# Table of change in volume per atom, substitution energy and distance to the site's neighbours for point defects in crystals that contain nitrogen

MACE-MPA-0 calculations in MACE supplied the change in volume per atom, substitution energy and distance to the site's neighbours of the 15 point defects in crystals that contain nitrogen in the following table.

```
crystal     crystal structure                                                               defect  change in volume (%)  substitution energy (eV)  mean distance to neighbours (Å)
BN                zinc blende                                           Pb-doped, cell of 54 atoms                  5.16                    13.237                           1.9388
TiWN2                   P-6m2                                           Bi-doped, cell of 36 atoms                  3.05                     5.707                           2.3609
BC2N                   P222_1   P-doped, −0.8% biaxial strain in the (010) plane, cell of 32 atoms                  2.58                     4.545                           1.7625
AlGa2N3                  P3m1  S-doped, +4.5% biaxial strain in the (0001) plane, cell of 24 atoms                  2.52                     0.910                           2.2809
Hf5C3N2                  R-3m                                            S-doped, cell of 30 atoms                  1.98                    -0.140                           2.4769
Hf3TiN4                 Pm-3m                                           Zr-doped, cell of 32 atoms                  1.13                    -0.015                           2.3148
AlBN2                     R3m                                            C-doped, cell of 32 atoms                  1.01                     2.272                           1.7650
GaN                  wurtzite                                           Mn-doped, cell of 36 atoms                  0.85                     1.356                           2.0269
TaNbCN                    R3m                                           Zr-doped, cell of 28 atoms                  0.80                    -1.433                           2.2885
Sr2ZnN2                I4/mmm                                           Ag-doped, cell of 25 atoms                  0.75                     1.059                           2.0591
Zn4Si3GeN8                 P1                                            C-doped, cell of 32 atoms                  0.63                     2.550                           1.8110
Si3N4                   I-43d                                            O-doped, cell of 28 atoms                  0.42                    -1.922                           1.8415
HfN                 rock salt                                            O-doped, cell of 32 atoms                  0.38                    -1.220                           2.3651
Nb2CN                    Imm2                                            O-doped, cell of 32 atoms                  0.12                    -1.241                           2.2964
GaAlN2                 Pmc2_1                                           Si-doped, cell of 32 atoms                 -1.08                    -1.163                           1.7938
```

Pb-doped BN shows the highest substitution energy in the table (13.237 eV), O-doped Si3N4 the lowest (-1.922 eV). The change in volume per atom and the substitution energy broadly go together: crystals whose change in volume per atom is larger mostly have a higher substitution energy. A departure from this is found for S-doped Hf5C3N2 and C-doped Zn4Si3GeN8. Although the change in volume per atom of S-doped Hf5C3N2 is larger (1.98 % versus 0.63 %), its substitution energy is lower (-0.140 eV versus 2.550 eV). S-doped AlGa2N3 and C-doped AlBN2 likewise depart from the tendency. With 2.52 % against 1.01 %, S-doped AlGa2N3 has the larger change in volume per atom, but its substitution energy (0.910 eV) is lower than that of C-doped AlBN2 (2.272 eV).

Each defect is neutral, and its energy is referred to the pure elements as the source or sink of atoms.